**Calculated band gap, mean nearest-neighbour distance and layer spacing of sheets that contain tungsten**

This section collects the band gap, mean nearest-neighbour distance and layer spacing of 12 sheets that contain tungsten. Every value was obtained from rev-vdW-DF2 calculations carried out in Quantum ESPRESSO.

| crystal | form | band gap (eV) | mean nearest-neighbour distance (Å) | layer spacing (Å) |
|---|---|---|---|---|
| WO2F2 | 2 layers | 2.58 | 1.818 | 4.3938 |
| WS3 | 2 layers | 1.01 | 2.224 | 5.7497 |
| NbWS4 | 2 layers | 0.00 | 2.428 | 6.1189 |
| Zr2TiWSe8 | 2 layers | 0.00 | 2.590 | 6.1471 |
| ReWS4 | 2 layers | 0.00 | 2.396 | 6.1821 |
| WS2 | turned 180°, S over W | 1.41 | 2.417 | 6.2314 |
| WMoSe2S2 | 2 layers | 0.86 | 2.454 | 6.3960 |
| WSeS | 2 layers | 1.38 | 2.462 | 6.4188 |
| TaWTe2S2 | 2 layers | 0.00 | 2.542 | 6.4515 |
| WMoTeS3 | 2 layers | 0.39 | 2.464 | 6.6121 |
| WTe2 | parallel, Te over W | 1.05 | 2.736 | 7.1428 |
| WSe2 | turned 180°, Se over Se | 1.49 | 2.542 | 7.1707 |

Comparing ReWS4 with WS2 is instructive here: their mean nearest-neighbour distance differs only slightly, 2.396 Å against 2.417 Å, while their band gap is clearly different, 0.00 eV against 1.41 eV. Comparing the mean nearest-neighbour distance with the band gap across the table reveals no clear trend.